**Calculated electron affinity, ionisation energy and band gap of single layers**

We calculated the electron affinity, ionisation energy and band gap of 7 single layers. The calculations used LDA+SOC and were run in VASP 6.6.1. Relaxation of the structures was done earlier, with PBE.

| crystal | electron affinity (eV) | ionisation energy (eV) | band gap (eV) |
|---|---|---|---|
| GeS | 3.679 | 5.19 | 1.5 |
| Ge4SeS3 | 3.711 | 5.03 | 1.3 |
| Ge2SeS | 3.725 | 4.90 | 1.2 |
| Ge4Se3S | 3.742 | 4.84 | 1.1 |
| BiSbTe3 | 5.067 | 5.35 | 0.3 |
| GeSe | 3.749 | 4.77 | 1.0 |
| Bi2Sb2Te3Se3 | 5.327 | 5.49 | 0.2 |

At the top of the range in band gap is GeS, with 1.5 eV. At the bottom is Bi2Sb2Te3Se3, with 0.2 eV. Sorted by electron affinity, the crystals stand in exactly the reverse order of that by band gap. The 4 crystals that contain sulfur have a mean band gap of 1.3 eV. The others have a mean of 0.5 eV.